Band gaps calculated for crystals that contain oxygen

Calculations with revPBE in ABINIT 10.8.3 give the band gaps of the 8 crystals that contain oxygen listed in the table below. Before these calculations were made, the structures were relaxed with PBEsol, a different method. The mean atomic mass in the table is not a result of the calculations. It follows directly from the formula.

| crystal | structure | band gap (eV) | mean atomic mass (u) |
|---|---|---|---|
| AlHgO2 | R-3m | 0.000 | 64.9 |
| Sr2HfPbO6 | P4/mmm | 0.789 | 65.7 |
| ZrTiGe2O6 | I4mm | 1.692 | 38.0 |
| Ba3ZrTi2O9 | P4mm | 1.883 | 49.5 |
| ZrTiO4 | P2_12_12 | 2.832 | 33.8 |
| NaIO3 | P2_13 | 3.836 | 39.6 |
| NaBrO3 | P2_13 | 4.526 | 30.2 |
| NaClO3 | P2_13 | 5.700 | 21.3 |

The band gap spans a range from 0.000 eV for AlHgO2 up to 5.700 eV for NaClO3. On the whole, the mean atomic mass is lower where the band gap is larger. This is a tendency, not a strict law. One departure from the rule is found in Sr2HfPbO6, whose band gap of 0.789 eV is larger than the 0.000 eV of AlHgO2, while its mean atomic mass of 65.7 u is higher than the 64.9 u of AlHgO2. Averaged over the 3 crystals that contain sodium, the band gap comes to 4.687 eV, compared with 1.439 eV for the rest. Along the series NaClO3 5.700 eV, NaBrO3 4.526 eV, NaIO3 3.836 eV, in which a single element moves down its group, the band gap goes down with every step.